Below are band gap and lattice parameter a of 11 crystals of space group I4_1md that contain silicon. We calculated them with VASP 6.6.1 at the r2SCAN level. Mean atomic masses were not calculated. They were taken from the formulas.

```
crystal  band gap (eV)  a (Å)  mean atomic mass (u)
SiCO4             5.86  5.486                    17
TiSiO4            2.06  6.182                    23
VSiO4             1.08  6.053                    24
SiGeO4            3.93  6.082                    27
SnSiO4            3.26  6.371                    35
HfSiO4            3.96  6.382                    45
WSiO4             0.77  6.120                    46
LaAlSi            0.00  4.339                    65
LaNiSi            0.00  4.188                    75
W2Si3Ge           0.00  4.587                    87
LaPtSi            0.00  4.278                   121
```

Of all entries, HfSiO4 has the largest lattice parameter a, 6.382 Å. LaNiSi has the smallest one, 4.188 Å. Crystals with a larger lattice parameter a mostly have a larger band gap as well.

The tendency does not hold for TiSiO4 compared with SiCO4. TiSiO4 has the larger lattice parameter a, 6.182 Å against 5.486 Å. Its band gap of 2.06 eV is still smaller than the 5.86 eV of SiCO4. VSiO4 has a lattice parameter a of 6.053 Å and SiGeO4 one of 6.082 Å. Their band gap values, 1.08 eV and 3.93 eV, lie well apart. The mean lattice parameter a is 6.097 Å for the 7 crystals that contain oxygen. It is 4.348 Å for all other entries.